Computed volume per atom, transverse speed of sound and bulk modulus for a set of crystals that contain copper

Using LAMMPS with EAM, I calculated the volume per atom, transverse speed of sound and bulk modulus of 7 crystals that contain copper, and these are the values.

\begin{tabular}{lrrr}
\hline
crystal & volume per atom (Å³) & transverse speed of sound (km/s) & bulk modulus (GPa) \\
\hline
Al3Cu (Cu3Au type) & 15.56 & 3.219 & 103.8 \\
Al2Ni2CuAg5 (Pm) & 15.48 & 2.066 & 116.5 \\
Cu2AgAu (Pmm2) & 14.73 & 1.649 & 132.7 \\
Ni2Cu3Au3 (P2/m) & 13.61 & 1.500 & 115.2 \\
Co3NiCu4 (C2) & 11.41 & 2.697 & 141.5 \\
Co2Cu (C2/m) & 11.35 & 2.643 & 155.8 \\
CoNi2Cu (I-4m2) & 11.17 & 2.906 & 167.9 \\
\hline
\end{tabular}

As a tendency, the crystals whose volume per atom is larger have a lower bulk modulus. Al2Ni2CuAg5 and Ni2Cu3Au3 go against this. Al2Ni2CuAg5 has the larger volume per atom of the two (15.48 Å³ against 13.61 Å³), but its bulk modulus of 116.5 GPa is higher than the 115.2 GPa of Ni2Cu3Au3. Of all entries, Al3Cu shows the largest volume per atom, at 15.56 Å³, while the smallest volume per atom belongs to CoNi2Cu, at 11.17 Å³. Averaged over the 3 crystals that contain cobalt, the volume per atom is 11.31 Å³, against 14.85 Å³ for the rest.